This covers 7 crystals that contain cadmium. The mean nearest-neighbour distance, density and band gap in the table were all obtained from LAK calculations in VASP 6.6.1.

| crystal | mean nearest-neighbour distance (Å) | density (g/cm³) | band gap (eV) |
|---|---|---|---|
| SrCd (CsCl type) | 3.5770 | 4.71 | 0.000 |
| Cd2AsCl (P3m1) | 2.6586 | 4.47 | 0.000 |
| CdPbP2 (I-42d) | 2.6391 | 5.56 | 0.000 |
| Mg3Cd3Se4S2 (Cm) | 2.5414 | 4.03 | 2.300 |
| ZrCdO3 (cubic perovskite) | 2.2387 | 5.91 | 0.000 |
| CdO (wurtzite) | 2.2299 | 6.22 | 0.280 |
| Sr2CdSi2O7 (P-42_1m) | 1.8265 | 4.18 | 3.952 |

At the top end for mean nearest-neighbour distance is SrCd with 3.5770 Å. At the bottom is Sr2CdSi2O7 with 1.8265 Å. Going up in mean nearest-neighbour distance, the band gap mostly goes down: a larger mean nearest-neighbour distance tends to come with a smaller band gap. A case that breaks the pattern is Mg3Cd3Se4S2. Its mean nearest-neighbour distance is larger than that of ZrCdO3 (2.5414 Å vs. 2.2387 Å), and still its band gap is larger, 2.300 eV against 0.000 eV for ZrCdO3.